The table below gives the electron affinity, minimum direct gap and ionisation energy of 10 films with (11-20) faces. All values were calculated with HSE03 in VASP 6.6.1. We took the crystal structures from an earlier relaxation with PBEsol.

```
crystal          crystal structure             film  electron affinity (eV)  minimum direct gap (eV)  ionisation energy (eV)
ScN(11-20)                P6_3/mmc            5.5 Å                   1.895                    1.679                     3.6
Si2Ge(11-20)                  P3m1  7.8 Å, H-capped                   3.285                    1.692                     5.0
Si3Ge2Sn(11-20)               P3m1  6.0 Å, H-capped                   3.100                    1.929                     5.0
In3SbAsP(11-20)               P3m1            4.4 Å                   3.433                    2.120                     5.4
Al3As2P(11-20)                P3m1            5.9 Å                   5.028                    0.854                     5.8
CdHgSeS(11-20)                 R3m            4.2 Å                   3.809                    2.211                     6.0
Al2GaP2N(11-20)               P3m1            3.6 Å                   3.590                    2.435                     6.0
LiAlS2(11-20)                 P3m1            5.6 Å                   3.176                    3.795                     6.9
AgHF2(11-20)                  R-3m            7.4 Å                   3.601                    3.598                     7.2
Mg2BrCl3(11-20)              P-6m2           10.8 Å                   3.330                    4.024                     7.3
```

As a rule, the ionisation energy is higher where the minimum direct gap is larger, though the rule is not strict. Compare Si3Ge2Sn(11-20) with Al3As2P(11-20). The minimum direct gap of Si3Ge2Sn(11-20) is larger (1.929 eV against 0.854 eV), while its ionisation energy is lower (5.0 eV against 5.8 eV), contrary to the tendency.